Table of substitution energy, change in volume per atom, distance to the site's neighbours and maximum gap near the Fermi level for germanium-doped crystals

Each row is one of 9 germanium-doped crystals. The columns give the substitution energy, change in volume per atom, distance to the site's neighbours and maximum gap near the Fermi level. These are calculated values (PBE, VASP 6.6.1).

```
crystal  crystal structure                                                               defect  substitution energy (eV)  change in volume (%)  mean distance to neighbours (Å)  max. gap near the Fermi level (eV)
SiO2                P3_121                                           Ge-doped, cell of 27 atoms                       3.7                  0.87                            1.747                                 5.1
SnSiO4              C222_1                                           Ge-doped, cell of 24 atoms                      −0.9                 −2.72                            1.758                                 3.1
Al5GaN6                 Cm                                           Ge-doped, cell of 24 atoms                       4.6                  2.49                            2.029                                 2.8
Al2GaN3                 Cm                                           Ge-doped, cell of 24 atoms                       4.5                  2.42                            1.986                                 2.5
Ga5AsP4                I-4                                           Ge-doped, cell of 40 atoms                       1.4                  0.13                            2.437                                 1.2
SiPbC2               P-4m2                                           Ge-doped, cell of 32 atoms                       1.1                  1.00                            2.042                                 0.9
BP                   I-4m2  Ge-doped, +1.5% biaxial strain in the (001) plane, cell of 32 atoms                       2.8                  1.44                            2.245                                 0.8
Cu3BiS3         P2_12_12_1                                           Ge-doped, cell of 28 atoms                       0.2                 −1.01                            2.448                                 0.7
Ga2AsP                 R3m                                           Ge-doped, cell of 28 atoms                       1.4                  1.30                            2.478                                 0.5
```

Of all crystals in the table, Ge-doped Al5GaN6 has the highest substitution energy (4.6 eV). Ge-doped SnSiO4 has the lowest substitution energy (−0.9 eV). Compare the substitution energy and change in volume per atom columns. Mostly, where the substitution energy is higher, the change in volume per atom is larger too. The trend is not strict. For Ge-doped SiO2 the substitution energy is 3.7 eV, for Ge-doped Ga2AsP it is 1.4 eV. So Ge-doped SiO2 has the higher substitution energy. But the change in volume per atom of Ge-doped SiO2 (0.87 %) is smaller than that of Ge-doped Ga2AsP (1.30 %).